The following table presents calculated values of the bulk modulus, mean nearest-neighbour distance and minimum optical phonon frequency for 10 crystals of space group R3m. The calculations were performed in UPET 0.3.1 with PET-OMAD-S.

| crystal | bulk modulus (GPa) | mean nearest-neighbour distance (Å) | min. optical phonon at Γ (cm⁻¹) |
|---|---|---|---|
| K4ZnBiAs | 13 | 3.000 | 21 |
| Ge4SnTe2Se3 | 41 | 2.776 | 39 |
| Al4InSb5 | 49 | 2.677 | 30 |
| GeSe | 40 | 2.646 | 95 |
| Li4Al2CdPd | 56 | 2.609 | 78 |
| AlCuAg | 114 | 2.584 | 90 |
| AlCdPS | 72 | 2.364 | 67 |
| Ta3Al2Si2C3 | 178 | 2.231 | 47 |
| LiAlS2 | 44 | 2.229 | 90 |
| MoSiC2 | 215 | 1.921 | 147 |

As a general tendency, rather than a rule, the crystals with a higher minimum optical phonon frequency are those with a smaller mean nearest-neighbour distance. GeSe departs from this tendency: its minimum optical phonon frequency is higher than that of Ta3Al2Si2C3 (95 cm⁻¹ against 47 cm⁻¹), yet its mean nearest-neighbour distance is larger (2.646 Å against 2.231 Å). Among these crystals, the minimum optical phonon frequency is highest for MoSiC2 (147 cm⁻¹) and lowest for K4ZnBiAs (21 cm⁻¹).

Whether each of these crystals can actually be prepared is not determined by calculations of this type, and several exist only on paper.